Calculations with LDA in CP2K supply the mean nearest-neighbour distance, longitudinal speed of sound and Debye temperature of the 20 crystals of space group R-3m shown below.

```
crystal,mean nearest-neighbour distance (Å),longitudinal speed of sound (km/s),elastic Debye temperature (K)
Pb2TeS,2.990,3.438,215
ZnGeTe2,2.854,3.838,237
AlCd,2.930,3.865,204
CaHgO2,2.048,3.931,211
In2SbP,2.795,3.943,230
Sn2TeS,2.935,4.044,260
CdSnAs2,2.793,4.050,250
Cs2CdS2O6,1.891,4.057,284
SiSn,2.516,4.555,279
GaIn3H12,1.829,4.558,376
As3P,2.404,4.771,355
Ge2TeS,2.748,4.786,347
CaGe2,2.682,4.829,336
SiGe,2.350,6.428,468
NiO,2.033,6.922,528
ZnGeN2,2.057,7.006,598
Al3GaH12,1.707,7.215,679
YAlN2,2.183,7.944,652
GaAlN2,2.039,9.235,902
ScAlN2,2.092,10.332,964
```

The values of longitudinal speed of sound lie between 3.438 km/s, found for Pb2TeS, and 10.332 km/s, found for ScAlN2. The Debye temperature generally increases with the longitudinal speed of sound. Where the longitudinal speed of sound is higher, the Debye temperature is for the most part higher too. An exception is found in CaGe2 and GaIn3H12. The longitudinal speed of sound of CaGe2 is higher (4.829 km/s against 4.558 km/s), but its Debye temperature, at 336 K, is lower than that of GaIn3H12, at 376 K. Of the crystals listed, 4 contain nitrogen. Their mean longitudinal speed of sound is 8.629 km/s, compared with 4.702 km/s for the others.